Listed are 20 films that contain nitrogen with their mean nearest-neighbour distance and ionisation energy, as calculated with PBE in the unnamed plane-wave code.

```
crystal	crystal structure	film	mean nearest-neighbour distance (Å)	ionisation energy (eV)
La4S3N2(100)	Pnnm	10.2 Å	2.526	4.3
Lu2YN3(010)	Immm	7.2 Å	2.334	3.1
Y2ScInN4(100)	I-4m2	4.8 Å	2.235	3.4
Sc2InN3(010)	Immm	9.2 Å	2.231	4.1
Sc4InN5(110)	I4/mmm	6.8 Å	2.209	3.8
ScN(001)	–	9 Å, Sc at the surface	2.192	3.5
NbN(110)	I4_1md	5.1 Å	2.123	3.0
GaInAsN(11-20)	R3m	7.6 Å	2.104	5.0
Y2Sc3AlN6(010)	C2/m	9.7 Å	2.099	2.8
AlInSbN(11-20)	P3m1	3.9 Å	2.080	5.1
Sc3Al2N5(100)	C2/m	13.9 Å	2.039	4.5
AlGaAsN(11-20)	P3m1	7.2 Å	2.014	5.0
YScAlInN4(010)	Cm	7.0 Å	1.983	4.2
Al2Ga2AsN3(010)	Cm	6.8 Å	1.934	5.2
YAl6In2N9(11-20)	–	10 Å, Y at the surface	1.914	4.0
AlN(11-20)	P6_3/mmc	8.3 Å	1.891	4.8
GaAlN2(11-20)	P3m1	9.5 Å	1.876	5.8
Al5InN6(10-10)	P31m	4.8 Å	1.852	5.6
InBPN(11-20)	P3m1	5.1 Å	1.746	4.9
AlBN2(010)	Pmc2_1	5.0 Å	1.582	6.1
```

The mean nearest-neighbour distance and the ionisation energy largely run against each other: a larger mean nearest-neighbour distance usually comes with a lower ionisation energy. Against this tendency, La4S3N2(100) has a larger mean nearest-neighbour distance than Y2Sc3AlN6(010) (2.526 Å against 2.099 Å) and still a higher ionisation energy (4.3 eV against 2.8 eV). Likewise, GaInAsN(11-20) combines a larger mean nearest-neighbour distance than YAl6In2N9(11-20) (2.104 Å versus 1.914 Å) with a higher ionisation energy (5.0 eV versus 4.0 eV). The mean nearest-neighbour distance ranges from 1.582 Å for AlBN2(010) to 2.526 Å for La4S3N2(100). With almost equal mean nearest-neighbour distance, 2.099 Å for Y2Sc3AlN6(010) and 2.080 Å for AlInSbN(11-20), the two differ clearly in ionisation energy: 2.8 eV against 5.1 eV.